# Crystals of space group R32 that contain oxygen: computed band gaps

Below you will find band gaps of 13 crystals of space group R32 that contain oxygen. The numbers come from PBEsol calculations run in FLEUR. Before these calculations, the structures were relaxed with a different method, PBE. Mean atomic mass is listed for reference only. It comes from the formula, not from the calculations.

| crystal | mean atomic mass (u) | band gap (eV) |
|---|---|---|
| ScAlO3 | 24.0 | 4.3 |
| YInO3 | 50.3 | 2.4 |
| LiMgOs2O6 | 50.8 | 0.0 |
| YScAl2O6 | 28.4 | 4.0 |
| GaInO3 | 46.5 | 1.3 |
| LaAl2BiO6 | 49.8 | 2.6 |
| YScO3 | 36.4 | 4.3 |
| ZnSiO3 | 28.3 | 2.9 |
| MgSiO3 | 20.1 | 4.8 |
| AlInO3 | 38.0 | 2.2 |
| ZnSnO3 | 46.4 | 1.0 |
| YAlO3 | 32.8 | 4.0 |
| LaGa2BiO6 | 58.3 | 2.3 |

Sorting by band gap mostly sorts by mean atomic mass in reverse: crystals with a larger band gap generally show a lower mean atomic mass. YInO3 goes against this: its band gap is larger than that of ZnSnO3 (2.4 eV against 1.0 eV), yet its mean atomic mass is higher (50.3 u against 46.4 u). MgSiO3 comes out on top for band gap with 4.8 eV, while LiMgOs2O6 sits at the bottom with 0.0 eV. The 3 crystals that contain scandium have a mean band gap of 4.2 eV, against 2.4 eV for the rest. Expect the PBEsol band gaps to sit somewhat below measured values, as they usually do. As usual with this kind of calculation, it is not clear that every crystal here can be made. Some exist only on paper.